Below are 7 crystals that contain niobium, each with its density, longitudinal speed of sound and transverse speed of sound as calculated with PBE in CP2K 2026.2.

| crystal | structure | density (g/cm³) | longitudinal speed of sound (km/s) | transverse speed of sound (km/s) |
|---|---|---|---|---|
| NbMo2 | Fmmm | 9.584 | 6.1 | 3.2 |
| Li3NbTe2S2 | Cmm2 | 2.808 | 2.5 | 1.4 |
| TaNbN2 | Pmm2 | 11.521 | 7.4 | 4.5 |
| Nb2CrSi6 | C222 | 5.391 | 8.2 | 5.1 |
| NbMo | CsCl type | 9.250 | 5.9 | 3.0 |
| Nb3W | P4/mmm | 11.002 | 4.8 | 1.9 |
| NbRuMo2 | Heusler | 10.131 | 6.0 | 3.0 |

In this table, the longitudinal speed of sound and the density show no clear relation. Of all entries, TaNbN2 reaches the highest density (11.521 g/cm³), while Li3NbTe2S2 shows the lowest (2.808 g/cm³).